### Calculated mean nearest-neighbour distance and surface energy of films that contain copper

The table brings together 9 films that contain copper and their mean nearest-neighbour distance and surface energy, every figure the result of a calculation with PET-MAD-S 1.6, run in UPET.

| crystal | crystal structure | film | mean nearest-neighbour distance (Å) | surface energy (J/m²) |
|---|---|---|---|---|
| MgCuSe2(100) | Pmn2_1 | 6.0 Å | 2.3908 | 0.47 |
| YCu(110) | CsCl type | 7.3 Å | 2.8948 | 1.07 |
| InCuSe2(100) | Pmn2_1 | 8.3 Å | 2.4371 | 0.35 |
| CuTe(110) | rock salt | 5.7 Å | 2.6316 | 0.52 |
| CuCl(110) | zinc blende | 5.7 Å | 2.2496 | 0.02 |
| AlCu3(001) | Pmmn | 9.1 Å | 2.5226 | 1.67 |
| Cu2GeSe3(010) | Imm2 | 11.7 Å | 2.3482 | 0.30 |
| TaCu(11-20) | WC type | 8.4 Å | 2.5299 | 1.89 |
| CuAu(110) | P4/mmm | 12.0 Å | 2.6697 | 1.31 |

On the whole, crystals with a larger mean nearest-neighbour distance also have a higher surface energy, though the rule is not strict. One pair that breaks the pattern is YCu(110) and TaCu(11-20). Although YCu(110) has a larger mean nearest-neighbour distance (2.8948 Å, compared with 2.5299 Å for TaCu(11-20)), its surface energy is lower (1.07 J/m², compared with 1.89 J/m²). TaCu(11-20) has the highest surface energy in the table, 1.89 J/m², and CuCl(110) the lowest surface energy, 0.02 J/m². Those 3 crystals that contain selenium come out at 0.37 J/m² for the mean surface energy, and the remaining crystals at 1.08 J/m².